Calculated electron affinity, ionisation energy and mean nearest-neighbour distance of films with (11-20) faces that contain sulfur

For 10 films with (11-20) faces that contain sulfur, the electron affinity, ionisation energy and mean nearest-neighbour distance were calculated with PBEsol, using Quantum ESPRESSO. The results are given in the following table.

| crystal | crystal structure | film | electron affinity (eV) | ionisation energy (eV) | mean nearest-neighbour distance (Å) |
|---|---|---|---|---|---|
| Cd2SeS(11-20) | R-3m | 7.8 Å | 4.99 | 5.11 | 2.57 |
| Zn4HgS5(11-20) | R3m | 5.8 Å | 3.99 | 5.92 | 2.29 |
| Pb2TeS(11-20) | R-3m | 10.9 Å | 4.33 | 4.47 | 2.90 |
| ZnBe3Se2S2(11-20) | R3m | 9.0 Å | 3.84 | 5.76 | 2.13 |
| Mg2SeS(11-20) | R-3m | 3.8 Å | 3.46 | 5.37 | 2.42 |
| BeCdSeS(11-20) | R3m | 5.8 Å | 3.80 | 6.03 | 2.18 |
| Hg3Te2S(11-20) | P3m1 | 4.5 Å | 3.92 | 5.17 | 2.61 |
| Ca3SeS2(11-20) | P-6m2 | 10.0 Å | 2.47 | 4.43 | 2.72 |
| Hg5Se2S3(11-20) | R3m | 8.5 Å | 4.72 | 5.46 | 2.50 |
| CdZnS2(11-20) | P3m1 | 3.9 Å | 3.60 | 6.26 | 2.30 |

A tendency was apparent for the ionisation energy to be lower in crystals whose mean nearest-neighbour distance was larger. This did not hold for CdZnS2(11-20) and ZnBe3Se2S2(11-20). The mean nearest-neighbour distance of CdZnS2(11-20), 2.30 Å, exceeded that of ZnBe3Se2S2(11-20), 2.13 Å, but the ionisation energy of CdZnS2(11-20) was higher, at 6.26 eV against 5.76 eV.